Below you find the density of states near the Fermi level and work function for 10 films that contain niobium. The numbers are calculated values. We used PBE in CP2K. The geometry of each crystal was relaxed earlier, using PBEsol.

\begin{tabular}{lrrrr}
\hline
crystal & crystal structure & film & DOS within 0.2 eV of the Fermi level (states/eV per atom) & work function (eV) \\
\hline
Ta5NbN6(10-10) & P-62m & 4.5 Å & 0.907 & 4.62 \\
Nb2GaRh(110) & Pmmm & 6.9 Å & 0.800 & 4.66 \\
TaNbSe8(100) & P422 & 11.8 Å & 0.405 & 5.27 \\
HfNbC2(10-10) & R-3m & 5.5 Å & 0.566 & 4.04 \\
TiNbAlC(11-20) & P-6m2 & 4.6 Å & 0.751 & 3.69 \\
Nb6AsP5(010) & Imm2 & 10.0 Å & 0.563 & 4.71 \\
ZrTi2NbN4(11-20) & R3m & 4.6 Å & 0.584 & 3.29 \\
Nb4C3(11-20) & R-3m & 7.8 Å & 0.604 & 3.63 \\
NbCu(11-20) & NiAs type & 8.0 Å & 0.751 & 4.81 \\
Ta2NbC3(001) & Immm & 14.1 Å & 0.405 & 4.20 \\
\hline
\end{tabular}

The largest work function belongs to TaNbSe8(100) (5.27 eV). The smallest work function belongs to ZrTi2NbN4(11-20) (3.29 eV). Sort the crystals by the work function, and the density of states near the Fermi level shows no clear pattern. The mean work function is 3.89 eV for the 4 crystals that contain carbon. It is 4.56 eV for all the others.